# Minimum direct gap, effective hole mass and effective electron mass: results for crystals of three elements

We ran LDA calculations in VASP for 10 crystals of three elements. The table shows the resulting minimum direct gap, effective hole mass and effective electron mass. All crystal structures had been relaxed with PBEsol before these calculations. Mean atomic masses come from the formulas, not from the calculations.

| crystal | minimum direct gap (eV) | hole mass (mₑ) | mean atomic mass (u) | electron mass (mₑ) |
|---|---|---|---|---|
| HfSnO4 (P2_1/m) | 2.7 | 1.88 | 60.2 | 0.423 |
| InAlSb2 (P3m1) | 0.3 | 0.07 | 96.3 | 0.028 |
| Ba3In2O6 (I4/mmm) | 1.4 | 0.99 | 67.1 | 0.307 |
| Hf2CO6 (C2) | 4.0 | 2.77 | 51.7 | 1.587 |
| Ga2HgSe2 (C2/m) | 0.9 | 0.22 | 99.6 | 0.108 |
| Ga5CuS8 (P-42m) | 1.0 | 1.24 | 47.8 | 0.181 |
| ZnSnO3 (R32) | 1.3 | 1.60 | 46.4 | 0.188 |
| VAlC2 (R3m) | 1.4 | 1.29 | 25.5 | 0.669 |
| AlInO3 (R3c) | 2.4 | 2.76 | 38.0 | 0.291 |
| ZrHf3S8 (I-42m) | 1.0 | 0.38 | 73.6 | 0.213 |

The effective electron mass is largest for Hf2CO6, with 1.587 mₑ, and smallest for InAlSb2, with 0.028 mₑ. A larger minimum direct gap tends to go with a larger effective electron mass. Compare AlInO3 and VAlC2. AlInO3 has a larger minimum direct gap (2.4 eV, against 1.4 eV for VAlC2), but a smaller effective electron mass (0.291 mₑ, against 0.669 mₑ). Crystals that contain hafnium (3 of them) average 0.741 mₑ in effective electron mass, the rest 0.253 mₑ.